# Volume per atom, shear modulus, elastic constant C12 and Poisson's ratio of crystals that contain aluminium: calculated values

The following table covers 10 crystals that contain aluminium. The volume per atom, shear modulus, elastic constant C12 and Poisson's ratio given there were calculated in MACE 0.3.16 with MACE-MPA-0.

| crystal | volume per atom (Å³) | shear modulus (GPa) | C12 (GPa) | Poisson's ratio |
|---|---|---|---|---|
| Al2Ni3Cu (P-6m2) | 11.91 | 62.72 | 147.3 | 0.3249 |
| Al2CoCu3 (P4mm) | 12.26 | 48.22 | 134.6 | 0.3437 |
| AlB3P4 (P-43m) | 13.35 | 54.56 | 89.1 | 0.2887 |
| Al2Pt9Ge (P4/mmm) | 15.21 | 73.12 | 192.4 | 0.3532 |
| La5AlO9 (R3) | 16.03 | 17.72 | 93.4 | 0.4188 |
| LiAl3 (I4/mmm) | 16.28 | 26.42 | 40.9 | 0.3101 |
| Y3AlO (Pm-3m) | 21.56 | 53.30 | 40.2 | 0.2085 |
| Al5As2P3 (R3m) | 21.71 | 40.01 | 63.7 | 0.3090 |
| Al4As3P (P-43m) | 22.65 | 38.31 | 72.1 | 0.3109 |
| AlAgPbTe4 (I-4) | 35.57 | 6.65 | 17.8 | 0.3528 |

There is a general tendency for the elastic constant C12 to be lower where the volume per atom is larger. This does not hold for Al2Pt9Ge and Al2CoCu3. The volume per atom of Al2Pt9Ge is larger, at 15.21 Å³ against 12.26 Å³, but its elastic constant C12 is higher, at 192.4 GPa against 134.6 GPa. Of the crystals in the table, AlAgPbTe4 has the largest volume per atom, at 35.57 Å³, and Al2Ni3Cu has the smallest volume per atom, at 11.91 Å³.